For this report I calculated the density of states near the Fermi level and work function of 11 films with (001) faces, using PBE in Quantum ESPRESSO, and the results are gathered in the table below.

| crystal | crystal structure | film | DOS within 0.2 eV of the Fermi level (states/eV per atom) | work function (eV) |
|---|---|---|---|---|
| CoNi2Si6(001) | Immm | 22.9 Å | 0.2 | 4.8 |
| Ti3Te4(001) | C2/m | 6.2 Å | 0.9 | 4.7 |
| Ni3Pd2(001) | Immm | 6.8 Å | 1.7 | 4.6 |
| NiCu2Sn(001) | Cmcm | 6.5 Å | 0.6 | 4.5 |
| WMo2(001) | Fmmm | 20.2 Å | 0.7 | 4.5 |
| Fe2Co3(001) | I4/mmm | 14.2 Å | 0.7 | 4.1 |
| PdBi2(001) | C2/m | 16.8 Å | 0.5 | 4.1 |
| Mo(001) | bcc | 12.6 Å | 0.9 | 3.8 |
| HfAl2Pd3(001) | – | 7 Å, Hf at the surface | 0.5 | 3.6 |
| ScZn2(001) | I4_1/amd | 5.9 Å | 0.8 | 3.3 |
| TiN(001) | rock salt | 14.9 Å | 0.5 | 2.9 |

Of the crystals in the table, CoNi2Si6(001) has the largest work function (4.8 eV) and TiN(001) has the smallest work function (2.9 eV). The work function and the density of states near the Fermi level do not appear to be related in any obvious way here. Taking the 3 crystals that contain nickel on their own gives a mean work function of 4.6 eV, while the rest of the table averages 3.9 eV.